# Results: maximum gap near the Fermi level and distance to the site's neighbours of indium-doped crystals

Listed below are 7 indium-doped crystals and their maximum gap near the Fermi level and distance to the site's neighbours, each computed in the unnamed code with PBE+D3(BJ).

```
crystal  crystal structure                                                               defect  max. gap near the Fermi level (eV)  mean distance to neighbours (Å)
W3MoS8               P-6m2                                           In-doped, cell of 48 atoms                                 0.2                             2.53
Mo4SeS7               P3m1                                           In-doped, cell of 48 atoms                                 0.4                             2.61
Hf2SeS3               P3m1                                           In-doped, cell of 24 atoms                                 0.5                             2.62
SnSbPS6                 R3                                           In-doped, cell of 36 atoms                                 0.7                             2.67
HfS2             CdI2 type                                           In-doped, cell of 27 atoms                                 0.9                             2.63
CdCl2                P-4m2                                           In-doped, cell of 24 atoms                                 2.1                             2.62
MgZnCl4               C2/m  In-doped, +1.6% biaxial strain in the (100) plane, cell of 36 atoms                                 2.7                             2.73
```

The smallest maximum gap near the Fermi level was calculated for In-doped W3MoS8, 0.2 eV, whereas In-doped MgZnCl4 reaches the largest maximum gap near the Fermi level in the set, 2.7 eV. In general, the distance to the site's neighbours is larger where the maximum gap near the Fermi level is larger. A counterexample is In-doped CdCl2, whose maximum gap near the Fermi level (2.1 eV) is larger than that of In-doped SnSbPS6 (0.7 eV) but whose distance to the site's neighbours (2.62 Å) is smaller than the value for In-doped SnSbPS6 (2.67 Å).